## Calculated elastic constant C12, density, elastic constant C11 and elastic constant C44 of crystals that contain ruthenium

Using VASP at the rev-vdW-DF2 level, we obtain the elastic constant C12, density, elastic constant C11 and elastic constant C44 of 7 crystals that contain ruthenium, listed in the table.

| crystal | structure | C12 (GPa) | density (g/cm³) | C11 (GPa) | C44 (GPa) |
|---|---|---|---|---|---|
| RuSi | CsCl type | 134 | 8.535 | 511.5 | 73.9 |
| RuSe2 | Pa-3 | 60 | 8.051 | 319.3 | 78.2 |
| CoRu2Sn | Heusler | 169 | 10.873 | 259.7 | 91.3 |
| RuS2 | Pa-3 | 62 | 6.146 | 415.6 | 98.1 |
| FeRu2Sn | Heusler | 167 | 10.570 | 305.4 | 109.1 |
| AlRu | CsCl type | 152 | 7.948 | 328.1 | 128.2 |
| PtRu3 | Cu3Au type | 218 | 14.837 | 512.9 | 237.3 |

Among the crystals, PtRu3 reaches the highest density with 14.837 g/cm³, while RuS2 shows the lowest density with 6.146 g/cm³. In most cases a higher elastic constant C12 comes with a higher density. A case that does not fit is the comparison of RuS2 (elastic constant C12 62 GPa, density 6.146 g/cm³) with RuSe2 (elastic constant C12 60 GPa, density 8.051 g/cm³), where the higher elastic constant C12 is accompanied by a lower density.